For 12 crystals with the zinc-blende structure, the table gives band gap and volume per atom as calculated with rVV10 in the unnamed code.

```
crystal  band gap (eV)  volume per atom (Å³)
SnS               0.00                  34.7
AlN               3.46                  10.7
BAs               1.28                  14.1
GaN               1.36                  11.9
BN                4.68                   6.0
GeSn              0.00                  30.6
SiC               1.59                  10.6
GeS               0.00                  28.5
SnO               0.00                  20.7
MgO               3.43                  12.2
GeTe              0.00                  38.8
BP                1.39                  11.9
```

The band gap and the volume per atom tend to move in opposite directions: a crystal whose band gap is larger usually has a smaller volume per atom. Against the trend, the volume per atom of MgO (12.2 Å³) is larger than that of GaN (11.9 Å³), even though the band gap of MgO is larger, 3.43 eV against 1.36 eV.

Looking at the volume per atom alone, the range runs from 6.0 Å³ for BN to 38.8 Å³ for GeTe. Step by step down the group, the volume per atom goes up: BN 6.0 Å³, AlN 10.7 Å³, GaN 11.9 Å³.